# Films with (11-20) faces: density of states near the Fermi level and mean nearest-neighbour distance

This screening covers 9 films with (11-20) faces. For each crystal, the density of states near the Fermi level and mean nearest-neighbour distance were computed at the PBEsol level using VASP.

| crystal | crystal structure | film | DOS within 0.2 eV of the Fermi level (states/eV per atom) | mean nearest-neighbour distance (Å) |
|---|---|---|---|---|
| CrCuSe2(11-20) | R3m | 7.4 Å | 0.2 | 2.3651 |
| Ta2VN3(11-20) | – | 9 Å, V at the surface | 0.3 | 2.0981 |
| TaN(11-20) | WC type | 13.2 Å | 0.4 | 2.1687 |
| ZrVC2(11-20) | R-3m | 7.8 Å | 0.4 | 2.0582 |
| TiS(11-20) | – | 11 Å, S at the surface | 0.8 | 2.4203 |
| MoAs(11-20) | P6_3/mmc | 5.0 Å | 1.0 | 2.4488 |
| Zr(11-20) | hcp | 11.1 Å | 1.1 | 3.0328 |
| RhMo(11-20) | WC type | 6.9 Å | 1.2 | 2.6102 |
| NiRu(11-20) | R-3m | 7.8 Å | 1.8 | 2.4603 |

Of all crystals listed, NiRu(11-20) has the highest density of states near the Fermi level (1.8 states/eV per atom). CrCuSe2(11-20) has the lowest density of states near the Fermi level (0.2 states/eV per atom). There is a tendency for density of states near the Fermi level and mean nearest-neighbour distance to move in the same direction. Crystals with a higher density of states near the Fermi level mostly show a larger mean nearest-neighbour distance. An example against the trend is ZrVC2(11-20). Its density of states near the Fermi level of 0.4 states/eV per atom exceeds the 0.2 states/eV per atom of CrCuSe2(11-20). Its mean nearest-neighbour distance of 2.0582 Å is nonetheless smaller than that of CrCuSe2(11-20), which is 2.3651 Å.